**Films with (11-20) faces: surface energy, density of states near the Fermi level and band gap**

We ran r2SCAN in VASP on 11 films with (11-20) faces. What came out is the surface energy, density of states near the Fermi level and band gap you see in the table.

```
crystal           crystal structure   film  surface energy (J/m²)  DOS within 0.2 eV of the Fermi level (states/eV per atom)  band gap (eV)
NbWCN(11-20)                   P3m1  7.3 Å                   3.46                                                        0.5            0.0
TaNbC2(11-20)                 P-6m2  3.7 Å                   2.28                                                        0.3            0.0
CoNiSi3Ge(11-20)                R3m  5.7 Å                   1.56                                                        0.5            0.0
Ti2CN(11-20)                   R-3m  7.5 Å                   3.39                                                        0.3            0.0
WMoC2(11-20)                  P-6m2  5.8 Å                   3.74                                                        0.5            0.0
TaMoC2(11-20)                 P-6m2  7.4 Å                   3.09                                                        0.6            0.0
Sc4GaPt3(11-20)                R-3m  9.3 Å                   1.24                                                        0.6            0.0
CuAg(11-20)                    R-3m  9.6 Å                   1.15                                                        0.3            0.0
SiGe2C(11-20)                  P3m1  5.3 Å                   1.02                                                        0.6            0.0
V3Al2WC2(11-20)                P3m1  7.3 Å                   2.91                                                        0.5            0.0
TiTaC(11-20)                   P3m1  7.6 Å                   3.15                                                        0.7            0.0
```

Compare the density of states near the Fermi level with the surface energy. There's no clear pattern in this table. Which crystal has the highest surface energy? That's WMoC2(11-20), at 3.74 J/m². The lowest belongs to SiGe2C(11-20), at 1.02 J/m². Split the table. The 8 crystals that contain carbon have a mean surface energy of 2.88 J/m². The others have 1.32 J/m².